This table covers 8 crystals that contain zirconium. It shows mean nearest-neighbour distance, band gap and density. These were computed with r2SCAN+rVV10, using the unnamed plane-wave code. The mean atomic mass does not depend on the method. It follows from the formula.

```
crystal             mean nearest-neighbour distance (Å)  mean atomic mass (u)  band gap (eV)  density (g/cm³)
ZrPt (CsCl type)                                  2.885                143.15          0.000           12.858
ZrHf3Se12 (Cm)                                    2.533                 98.40          0.545            6.888
ZrGeTe (P4/nmm)                                   2.862                 97.15          0.000            7.457
ZrTiNi2Ge2 (P-4m2)                                2.469                 66.96          0.760            7.095
ZrHf3O8 (Pmm2)                                    2.062                 62.89          4.994            9.463
ZrHf3O8 (Amm2)                                    2.062                 62.89          4.970            9.461
Ba2ZrTiO6 (Amm2)                                  2.126                 50.97          3.228            6.076
ZrTaF6 (Fm-3m)                                    2.048                 48.27          0.000            4.522
```

Compare mean atomic mass and mean nearest-neighbour distance. In most cases, the crystal with the higher mean atomic mass also has the larger mean nearest-neighbour distance. Compare ZrHf3O8 (Pmm2) with Ba2ZrTiO6. ZrHf3O8 (Pmm2) has the higher mean atomic mass: 62.89 u against 50.97 u. Its mean nearest-neighbour distance is smaller, though: 2.062 Å against 2.126 Å. The mean nearest-neighbour distance ranges from 2.048 Å for ZrTaF6 to 2.885 Å for ZrPt.